Listed below are 6 crystals with the cubic perovskite structure together with their net spin moment per atom, degree of spin polarisation near the Fermi level and volume per atom, as obtained from calculations with r2SCAN in VASP 6.6.1. The mean atomic mass in the table is not a calculated result but follows directly from the chemical formula.

| crystal | net moment per atom (μB) | degree of spin polarisation (%) | volume per atom (Å³) | mean atomic mass (u) |
|---|---|---|---|---|
| MgCrO3 | 0.40 | 100 | 10.2 | 24.9 |
| CaFeO3 | 0.73 | 12 | 10.6 | 28.8 |
| CsTiF3 | 0.40 | 100 | 16.1 | 47.6 |
| PrGaO3 | 0.40 | 100 | 11.4 | 51.7 |
| CrPbO3 | 0.40 | 100 | 11.5 | 61.4 |
| BiFeO3 | 0.81 | 44 | 11.6 | 62.6 |

Crystals with a larger volume per atom tend to have a higher mean atomic mass as well, although the relation is not strict. Against this tendency, CsTiF3 has a larger volume per atom than CrPbO3 (16.1 Å³ and 11.5 Å³) but a lower mean atomic mass (47.6 u and 61.4 u). The largest volume per atom in the table belongs to CsTiF3 (16.1 Å³), whereas the smallest volume per atom is found for MgCrO3 (10.2 Å³).